Computed work function and density of states near the Fermi level for a set of films with (101) faces

Listed below are 12 films with (101) faces and their work function and density of states near the Fermi level, each computed in VASP with r2SCAN. Prior to these calculations, the structures had been relaxed using PBE.

\begin{tabular}{lrrrr}
\hline
crystal & crystal structure & film & work function (eV) & DOS within 0.2 eV of the Fermi level (states/eV per atom) \\
\hline
LaCuSbO(101) & P4/nmm & 7.6 Å & 2.46 & 0.3 \\
Zr2Ni(101) & I4/mcm & 8.2 Å & 3.51 & 1.2 \\
RhPb2(101) & I4/mcm & 6.7 Å & 4.00 & 0.6 \\
Ta2Ni(101) & I4/mcm & 5.8 Å & 4.20 & 1.1 \\
LaCo2Ge2(101) & I4/mmm & 3.8 Å & 4.32 & 0.4 \\
Ta2Co(101) & I4/mcm & 7.7 Å & 4.32 & 1.1 \\
TiSb2(101) & I4/mcm & 6.6 Å & 4.44 & 0.6 \\
NiMo(101) & P4/nmm & 10.9 Å & 4.84 & 1.1 \\
YCo2B2(101) & I4/mmm & 10.0 Å & 4.84 & 0.4 \\
MoGe2(101) & I4/mmm & 12.4 Å & 4.95 & 0.5 \\
PtW(101) & P4/mmm & 11.4 Å & 5.26 & 0.9 \\
CuO(101) & P4\_2/mmc & 5.1 Å & 5.77 & 0.6 \\
\hline
\end{tabular}

No tendency linking the density of states near the Fermi level to the work function could be identified from these data. The work functions range from 2.46 eV for LaCuSbO(101) to 5.77 eV for CuO(101).